**Calculated density of states near the Fermi level and Fermi velocity of crystals of space group I-4m2**

For 8 crystals of space group I-4m2, the density of states near the Fermi level and Fermi velocity were calculated with PBE using GPAW, and the values are given below. Prior to these calculations, all structures were relaxed with PBEsol. The values of mean atomic mass were obtained from the formula, not from the calculations.

```
crystal   DOS within 0.2 eV of the Fermi level (states/eV per atom)  mean Fermi velocity (×10⁵ m/s)  mean atomic mass (u)
AlCoNiRh                                                        1.0                            2.62                    62
NbAl2Ni                                                         0.8                            2.96                    51
Fe2CoNi                                                         0.9                            2.88                    57
MnFeNi2                                                         0.9                            2.44                    57
SiGe                                                            0.4                           13.34                    50
Ti2NiSi                                                         1.0                            2.14                    46
NbAl2Ru                                                         0.5                            3.74                    62
RbMnTe2                                                         0.4                            3.92                    99
```

Of all entries, SiGe has the highest Fermi velocity, at 13.34 ×10⁵ m/s, while Ti2NiSi has the lowest, at 2.14 ×10⁵ m/s. Crystals with a higher Fermi velocity tend to have a lower density of states near the Fermi level. This tendency is not followed by AlCoNiRh and MnFeNi2. Although AlCoNiRh has the higher Fermi velocity (2.62 ×10⁵ m/s, compared with 2.44 ×10⁵ m/s for MnFeNi2), its density of states near the Fermi level of 1.0 states/eV per atom is higher than the 0.9 states/eV per atom of MnFeNi2. For the 5 entries that contain nickel, the mean Fermi velocity comes to 2.61 ×10⁵ m/s. The other entries give a mean of 7.00 ×10⁵ m/s.